# Table of effective hole mass and volume per atom for crystals of three elements

Effective hole mass and volume per atom were calculated for 12 crystals of three elements with LDA in CP2K and are collected below. The mean atomic mass column comes from the formula, not from the calculations.

| crystal | hole mass (mₑ) | mean atomic mass (u) | volume per atom (Å³) |
|---|---|---|---|
| Al3BN4 (Cm) | 0.84 | 18.47 | 9.0 |
| Al8P7N (R3m) | 0.41 | 27.92 | 18.7 |
| Ca3ZnO4 (Pm-3m) | 0.99 | 31.20 | 12.3 |
| YAlN2 (C2/m) | 0.39 | 35.98 | 11.3 |
| Si3Sb4O12 (I-43d) | 1.52 | 40.17 | 13.6 |
| Ge3Sb2O9 (P6_3/m) | 1.41 | 43.24 | 14.1 |
| ScInN2 (Pmc2_1) | 1.55 | 46.95 | 14.5 |
| LaSF (P4/nmm) | 0.60 | 63.32 | 18.2 |
| In4SeS3 (Pm) | 0.27 | 79.30 | 23.0 |
| Cd3SnBr8 (P-6m2) | 1.36 | 91.26 | 30.5 |
| La2I3Br3 (Amm2) | 0.73 | 112.28 | 32.8 |
| Pb5Te4S (C2/m) | 0.08 | 157.85 | 30.3 |

Where the volume per atom is larger, the mean atomic mass is mostly higher too. Exception: Al8P7N has the larger volume per atom (18.7 Å³ vs 13.6 Å³ for Si3Sb4O12), but its mean atomic mass is lower (27.92 u vs 40.17 u).

The largest volume per atom belongs to La2I3Br3 (32.8 Å³) and the smallest to Al3BN4 (9.0 Å³). Mean volume per atom: 13.4 Å³ for the 4 crystals that contain nitrogen, 21.9 Å³ for the others. Volume per atom is almost the same for Cd3SnBr8 and Pb5Te4S, 30.5 Å³ and 30.3 Å³. Mean atomic mass differs clearly: 91.26 u and 157.85 u.